### Table of density of states near the Fermi level and density for crystals that contain cobalt

The table lists the density of states near the Fermi level and density of 12 crystals that contain cobalt. All values were calculated with PBEsol in GPAW.

| crystal | structure | DOS within 0.2 eV of the Fermi level (states/eV per atom) | density (g/cm³) |
|---|---|---|---|
| In2CoNi2 | P3m1 | 1.2 | 8.809 |
| CoNiCuIr | P3m1 | 1.1 | 12.968 |
| FeCoPd | I4mm | 1.0 | 9.886 |
| Fe7Co | Cmmm | 0.9 | 8.489 |
| MnFe4Co3 | P4/mmm | 0.9 | 8.572 |
| NbCoNiRu | Pmmm | 0.9 | 10.232 |
| In2CoNiBi2 | R3m | 0.7 | 10.134 |
| SrYCo4C4 | F222 | 0.7 | 6.771 |
| CoNiSiGe | Pmmm | 0.6 | 7.898 |
| Al3Co2 | C2/m | 0.5 | 5.033 |
| MnBe2Co | Heusler | 0.4 | 6.000 |
| CoPtSi2Ge2 | R-3m | 0.2 | 8.305 |

- The density is highest for CoNiCuIr, 12.968 g/cm³, and lowest for Al3Co2, 5.033 g/cm³.
- In most cases a higher density goes with a higher density of states near the Fermi level. This is a tendency, not a law.
- An exception: NbCoNiRu has a higher density than In2CoNi2 (10.232 g/cm³ against 8.809 g/cm³). Its density of states near the Fermi level is lower all the same (0.9 states/eV per atom against 1.2 states/eV per atom).
- In2CoNiBi2 is also an exception. Its density is higher than that of Fe7Co, 10.134 g/cm³ against 8.489 g/cm³. Yet its density of states near the Fermi level is lower: 0.7 states/eV per atom against 0.9 states/eV per atom.